**Calculated Drude plasma energy and product of resistivity and mean free path for crystals of three elements**

For 13 crystals of three elements, the Drude plasma energy and product of resistivity and mean free path were calculated with r2SCAN, using the unnamed plane-wave code. The results are collected in the table that follows. The atomic positions and cell shapes come from a prior relaxation at the PBEsol level. The mean atomic mass in the table is not a result of the calculations. It follows directly from the chemical formula.

<table>
<tr><th>crystal</th><th>Drude plasma energy (eV)</th><th>resistivity × mean free path (×10⁻¹⁶ Ω m²)</th><th>mean atomic mass (u)</th></tr>
<tr><td>ZrHfN2 (R3m)</td><td>5.285</td><td>12.7</td><td>74.4</td></tr>
<tr><td>PtSnO2 (R-3m)</td><td>4.602</td><td>14.3</td><td>86.4</td></tr>
<tr><td>ZrWN (P4/nmm)</td><td>4.190</td><td>9.9</td><td>96.4</td></tr>
<tr><td>LuNiC2 (Amm2)</td><td>3.409</td><td>20.9</td><td>64.4</td></tr>
<tr><td>In2CuRh (P4/mmm)</td><td>5.832</td><td>11.4</td><td>99.0</td></tr>
<tr><td>HfVN2 (R3m)</td><td>3.002</td><td>20.6</td><td>64.4</td></tr>
<tr><td>Al4CuRu (I422)</td><td>5.928</td><td>9.6</td><td>45.4</td></tr>
<tr><td>TiCu2Mo (P4mm)</td><td>3.430</td><td>12.0</td><td>67.7</td></tr>
<tr><td>BaNi2As2 (I4/mmm)</td><td>4.597</td><td>11.5</td><td>80.9</td></tr>
<tr><td>Ti2AlCu (I4/mmm)</td><td>5.119</td><td>7.3</td><td>46.6</td></tr>
<tr><td>Al2CuPt (P4/mmm)</td><td>7.548</td><td>9.8</td><td>78.1</td></tr>
<tr><td>Hf2BC (R-3m)</td><td>5.841</td><td>10.5</td><td>95.0</td></tr>
<tr><td>Sc2BC2 (I4/mmm)</td><td>3.933</td><td>15.7</td><td>24.9</td></tr>
</table>

Where the product of resistivity and mean free path is larger, the Drude plasma energy is generally lower. One departure from the rule concerns ZrHfN2 and ZrWN. Although ZrHfN2 has the larger product of resistivity and mean free path (12.7 ×10⁻¹⁶ Ω m², compared with 9.9 ×10⁻¹⁶ Ω m²), its Drude plasma energy of 5.285 eV is higher than the 4.190 eV of ZrWN. A mean product of resistivity and mean free path of 8.9 ×10⁻¹⁶ Ω m² is found for the 3 entries that contain aluminium, compared with 13.9 ×10⁻¹⁶ Ω m² for the rest. ZrWN and Al2CuPt have nearly the same product of resistivity and mean free path, 9.9 ×10⁻¹⁶ Ω m² and 9.8 ×10⁻¹⁶ Ω m², but clearly different Drude plasma energies: 4.190 eV and 7.548 eV. The largest product of resistivity and mean free path in the table belongs to LuNiC2 (20.9 ×10⁻¹⁶ Ω m²), the smallest to Ti2AlCu (7.3 ×10⁻¹⁶ Ω m²).